Crystals that contain nitrogen, calculated formation energies

The following values of formation energies were calculated for 12 crystals that contain nitrogen with MS2, using VASP. The column of mean atomic mass follows from composition alone.

| crystal | structure | formation energy (eV/atom) | mean atomic mass (u) |
|---|---|---|---|
| SiSn5N8 | Pm | 0.04 | 52.4 |
| Al2Ga2PN3 | Pmm2 | −0.75 | 33.3 |
| Ti4C3N | Pm-3m | −1.19 | 30.2 |
| ScAlN2 | Pmmn | −1.63 | 25.0 |
| YN | rock salt | −1.86 | 51.5 |
| VN | NiAs type | −1.14 | 32.5 |
| ZrHf3N4 | Pm-3m | −1.86 | 85.3 |
| GaInN2 | R3m | −0.17 | 53.1 |
| ZrNbCN | P4/mmm | −1.03 | 52.5 |
| Hf4C3N | Pm-3m | −1.27 | 95.5 |
| WMo3N4 | P-6m2 | −0.41 | 66.0 |
| Zr4C3N | Pm-3m | −1.21 | 51.9 |

Moving down the group in the series Ti4C3N −1.19 eV/atom, Zr4C3N −1.21 eV/atom, Hf4C3N −1.27 eV/atom, the formation energy drops at each step. Within this set, the formation energy does not follow the mean atomic mass in any clear way. SiSn5N8 and Zr4C3N match closely in mean atomic mass (52.4 u, 51.9 u) but not in formation energy (0.04 eV/atom, −1.21 eV/atom).